## Density of states near the Fermi level and volume per atom for a set of crystals of space group R3m

The density of states near the Fermi level and volume per atom given here for 10 crystals of space group R3m are calculated values (r2SCAN, VASP 6.6.1).

```
crystal      DOS within 0.2 eV of the Fermi level (states/eV per atom)  volume per atom (Å³)
B2AsN                                                              0.0                  9.78
Si5Ge4C                                                            0.1                 19.07
InAgSe2                                                            0.2                 28.31
NiCu2Ag3Sb2                                                        0.2                 16.87
Al2CuAg                                                            0.3                 15.07
Ti3VWC5                                                            0.3                  9.94
MoSiC2                                                             0.4                 11.62
Al2Au2C3                                                           0.4                 13.38
HfTa2Nb2Ge5                                                        0.4                 18.30
ScTiO3                                                             0.5                 11.97
```

Within this table, the density of states near the Fermi level cannot be inferred from the volume per atom. The two show no clear trend. The volume per atom ranges from 9.78 Å³ for B2AsN to 28.31 Å³ for InAgSe2. B2AsN and Ti3VWC5 have nearly the same volume per atom (9.78 Å³ and 9.94 Å³) but clearly different values of density of states near the Fermi level (0.0 states/eV per atom and 0.3 states/eV per atom). Grouping the table by whether the crystals contain silver gives a mean volume per atom of 20.08 Å³ for those 3 crystals and 13.44 Å³ for the others.